I ran LDA calculations in SIESTA 5.4.2 on 6 crystals of space group P-3m1 that contain selenium, and the table below collects their mean nearest-neighbour distance and density.

| crystal | mean nearest-neighbour distance (Å) | density (g/cm³) |
|---|---|---|
| Cd3Te2Se | 2.8995 | 7.438 |
| Sn3Te2Se | 3.0655 | 6.503 |
| VSn3Se8 | 2.5986 | 6.152 |
| HfTeSe | 2.7076 | 8.279 |
| In2Pb2Se5 | 2.8468 | 7.427 |
| MgCdSe2 | 2.7563 | 5.788 |

Sorting by density does not bring the mean nearest-neighbour distance into any recognisable order.